## Crystals of space group P3m1 that contain phosphorus, with calculated density, band gap and volume per atom

The table below lists the density, band gap and volume per atom of 13 crystals of space group P3m1 that contain phosphorus, all calculated with PW91 in SIESTA.

| crystal | density (g/cm³) | band gap (eV) | volume per atom (Å³) |
|---|---|---|---|
| Al2PN | 2.66 | 0.00 | 15.459 |
| AlGaPN | 3.65 | 0.00 | 16.122 |
| ScGa2B3P6 | 3.33 | 0.00 | 16.753 |
| GaAlP2 | 3.11 | 1.48 | 21.174 |
| Al2GaP3 | 2.83 | 1.61 | 21.214 |
| Al2InP3 | 3.15 | 1.35 | 22.960 |
| AlGaInP3 | 3.66 | 0.95 | 23.028 |
| Ga2InP3 | 4.17 | 0.76 | 23.045 |
| Ga6SbAs2P3 | 4.57 | 0.00 | 23.719 |
| Al2InAsP2 | 3.55 | 1.50 | 23.838 |
| GaInP2 | 4.26 | 0.40 | 23.994 |
| GaSbP2 | 3.90 | 0.00 | 26.989 |
| In6SbAs2P3 | 4.94 | 0.00 | 29.482 |

The densities and volumes per atom broadly follow each other: where the density is higher, the volume per atom is mostly larger too. A case that does not fit is the comparison of AlGaPN (density 3.65 g/cm³, volume per atom 16.122 Å³) with Al2GaP3 (density 2.83 g/cm³, volume per atom 21.214 Å³), where the higher density is accompanied by a smaller volume per atom.

Dividing the mean atomic mass (in u) by the volume per atom (in Å³) gives the density, which becomes a value in g/cm³ after multiplication by 1.6605. AlGaPN and AlGaInP3 have nearly the same density (3.65 g/cm³ and 3.66 g/cm³) but clearly different volumes per atom (16.122 Å³ and 23.028 Å³). A mean volume per atom of 26.730 Å³ is found for the 3 crystals that contain antimony, against 20.759 Å³ for all other entries. Of all entries, In6SbAs2P3 shows the largest volume per atom (29.482 Å³). At the other end stands Al2PN, with 15.459 Å³.